Table entries give the density of states near the Fermi level and mean nearest-neighbour distance for 16 crystals of space group R-3m. These values come from PBEsol calculations carried out in VASP.

| crystal | DOS within 0.2 eV of the Fermi level (states/eV per atom) | mean nearest-neighbour distance (Å) |
|---|---|---|
| LaTaTe2O2 | 0.617 | 2.576 |
| Mg2Ni3N | 0.490 | 2.306 |
| TiNbN2 | 0.418 | 2.127 |
| Na6CS | 0.161 | 2.708 |
| Hf3N2 | 0.352 | 2.248 |
| TiAl | 1.092 | 2.844 |
| La2CCl | 0.387 | 2.739 |
| V5CN4 | 0.776 | 2.033 |
| Hf4WC5 | 0.201 | 2.260 |
| Mn2GaTlNi4 | 0.636 | 2.441 |
| Ti3WC4 | 0.271 | 2.148 |
| Al3Ag | 0.354 | 2.807 |
| NaTiSe2 | 0.570 | 2.670 |
| Nb2FePt3 | 1.298 | 2.629 |
| CrAl2FeCo4 | 0.599 | 2.433 |
| GaHgSe2 | 0.188 | 2.718 |

No clear trend connects the density of states near the Fermi level with the mean nearest-neighbour distance here. The mean nearest-neighbour distance ranges from 2.033 Å for V5CN4 to 2.844 Å for TiAl.